Listed here are the density of states near the Fermi level and surface energy of 18 films with (110) faces, as obtained from PBE calculations run in Quantum ESPRESSO.

| crystal | crystal structure | film | DOS within 0.2 eV of the Fermi level (states/eV per atom) | surface energy (J/m²) |
|---|---|---|---|---|
| ReWB(110) | Fmmm | 6.1 Å | 0.84 | 3.21 |
| TiRu(110) | CsCl type | 10.9 Å | 0.69 | 2.58 |
| NiPtRu2(110) | P4mm | 3.8 Å | 1.56 | 2.42 |
| TiVSi4(110) | F222 | 8.1 Å | 0.67 | 2.32 |
| ZrTiSi4(110) | F222 | 6.4 Å | 0.53 | 1.96 |
| TaAlNiRu(110) | P4mm | 6.4 Å | 0.84 | 1.88 |
| Fe2NiPt(110) | Pmmm | 4.3 Å | 1.11 | 1.85 |
| Ti2Zn(110) | I4/mmm | 4.3 Å | 1.94 | 1.77 |
| AlRh(110) | CsCl type | 17.0 Å | 0.31 | 1.75 |
| PdPt(110) | I4_1/amd | 7.0 Å | 2.02 | 1.75 |
| MnNi(110) | P4/mmm | 6.2 Å | 0.66 | 1.74 |
| Ti2Cd(110) | I4/mmm | 4.1 Å | 1.68 | 1.49 |
| MnCo2Au(110) | Pmm2 | 8.6 Å | 0.86 | 1.46 |
| MnZn(110) | CsCl type | 4.2 Å | 1.39 | 1.46 |
| Al2NiCu(110) | P4/mmm | 4.1 Å | 0.37 | 1.27 |
| ZrTi2N3(110) | I4/mmm | 6.6 Å | 0.40 | 1.19 |
| Mo5As4(110) | I4/m | 13.7 Å | 0.61 | 0.95 |
| Sn(110) | I4_1/amd | 6.3 Å | 1.03 | 0.58 |

We see no clear connection between the density of states near the Fermi level and the surface energy of these crystals. No crystal in the table exceeds the density of states near the Fermi level of PdPt(110), which is 2.02 states/eV per atom, and none falls below that of AlRh(110), which is 0.31 states/eV per atom. If we separate the 3 crystals that contain platinum from the rest, their mean density of states near the Fermi level is 1.56 states/eV per atom, against 0.85 states/eV per atom for the rest.